# Results for crystals of space group P-6m2 that contain sulfur: elastic constant C13, band gap and shear modulus

We calculated elastic constant C13, band gap and shear modulus for 7 crystals of space group P-6m2 that contain sulfur. The method was rVV10 and the program was VASP. The results are collected in the table below. Unlike the other columns, the mean atomic mass was not computed. It is simply read off from the formula.

| crystal | C13 (GPa) | band gap (eV) | shear modulus (GPa) | mean atomic mass (u) |
|---|---|---|---|---|
| ZrWTe2S2 | 16.6 | 0.0 | 10.85 | 99.1 |
| NbSbS4 | 16.1 | 0.0 | 15.86 | 57.2 |
| TaSbS4 | 14.9 | 0.0 | 18.50 | 71.8 |
| WMoSe2S2 | 13.8 | 0.8 | 34.74 | 83.6 |
| WMo3S8 | 13.4 | 0.8 | 37.14 | 60.7 |
| WMoS4 | 13.3 | 0.9 | 37.68 | 68.0 |
| NbWS4 | 11.5 | 0.0 | 29.93 | 67.5 |

Sorting the rows by shear modulus reveals a pattern. Crystals whose shear modulus is higher tend to have an elastic constant C13 that is lower, though not in every case. WMo3S8 and NbWS4 go against this tendency. WMo3S8 has the higher shear modulus of the two (37.14 GPa and 29.93 GPa), but its elastic constant C13 of 13.4 GPa is higher than that of NbWS4, which is 11.5 GPa. Of all the crystals here, ZrWTe2S2 has the highest elastic constant C13, with 16.6 GPa. The lowest elastic constant C13 is found for NbWS4, with 11.5 GPa.